For 13 films with (10-10) faces we ran LDA calculations in GPAW. The table shows the resulting minimum direct gap, ionisation energy and electron affinity. The geometries come from an earlier relaxation with PBEsol.

```
crystal                 crystal structure                     film  minimum direct gap (eV)  ionisation energy (eV)  electron affinity (eV)
InN(10-10)                              –  12 Å, In at the surface                    0.281                     5.5                     5.3
SiO2(10-10)                        P3_121                    5.7 Å                    3.678                     8.6                     4.9
HgS(10-10)                         P6_3mc                    3.6 Å                    0.676                     5.1                     4.4
GaN(10-10)                       wurtzite                    8.3 Å                    1.796                     6.0                     4.3
Al2Ga2In2As3P3(10-10)                   –    7 Å, P at the surface                    1.169                     5.5                     4.3
CdTe(10-10)                      wurtzite                    7.9 Å                    1.281                     5.5                     4.2
AlGaInAs3(10-10)                        –   7 Å, As at the surface                    0.889                     5.0                     4.1
GaP(10-10)                       wurtzite                   13.3 Å                    1.478                     5.4                     4.1
AlAs(10-10)                             –  14 Å, As at the surface                    1.583                     5.4                     4.0
Sn(10-10)                        P6_3/mmc          8.0 Å, H-capped                    0.561                     4.5                     4.0
Al2Ga2In2Sb3As3(10-10)                  –   7 Å, Sb at the surface                    0.162                     4.1                     4.0
MgO(10-10)                       wurtzite                   11.4 Å                    3.008                     5.8                     2.9
SiC(10-10)                         P6_3mc         10.7 Å, H-capped                    2.505                     5.1                     2.6
```

Among these crystals, SiO2(10-10) has the largest minimum direct gap (3.678 eV) and Al2Ga2In2Sb3As3(10-10) the smallest (0.162 eV). Crystals with a larger minimum direct gap tend to have a higher ionisation energy as well, though not in every case. The tendency does not hold for SiC(10-10) and InN(10-10). The minimum direct gap of SiC(10-10) is 2.505 eV and that of InN(10-10) is 0.281 eV, but the ionisation energy of SiC(10-10) (5.1 eV) is lower than that of InN(10-10) (5.5 eV). Another exception is AlAs(10-10): it has a larger minimum direct gap than Al2Ga2In2As3P3(10-10) (1.583 eV versus 1.169 eV), but its ionisation energy is lower (5.4 eV versus 5.5 eV).